We calculate the densities of states near the Fermi level of 9 crystals that contain nitrogen with PBEsol, using FLEUR, and collect the results in the table below. We relax the crystal structures with PBE before these calculations. We take the mean atomic mass from the formula, not from the calculations.

| crystal | DOS within 0.2 eV of the Fermi level (states/eV per atom) | mean atomic mass (u) |
|---|---|---|
| GaInSbN (Pmm2) | 0.309 | 80.08 |
| Sn2TeN (Pmm2) | 0.387 | 94.76 |
| Zr2TeN (P4/mmm) | 0.761 | 81.01 |
| TiNb3N4 (R-3m) | 0.488 | 47.83 |
| HfRu2N3 (P-3m1) | 0.652 | 70.44 |
| HfNbN2 (P4/mmm) | 0.440 | 74.85 |
| NbN (NiAs type) | 0.208 | 53.46 |
| HfMo3N4 (C2/m) | 0.376 | 65.30 |
| Zr2TiN3 (Immm) | 0.406 | 45.39 |

We find no clear link between mean atomic mass and density of states near the Fermi level in these data. The table places Zr2TeN at one end of the density of states near the Fermi level range, with 0.761 states/eV per atom, and NbN at the other, with 0.208 states/eV per atom. GaInSbN and Zr2TeN show that a similar mean atomic mass (80.08 u and 81.01 u) can go with clearly different densities of states near the Fermi level (0.309 states/eV per atom and 0.761 states/eV per atom).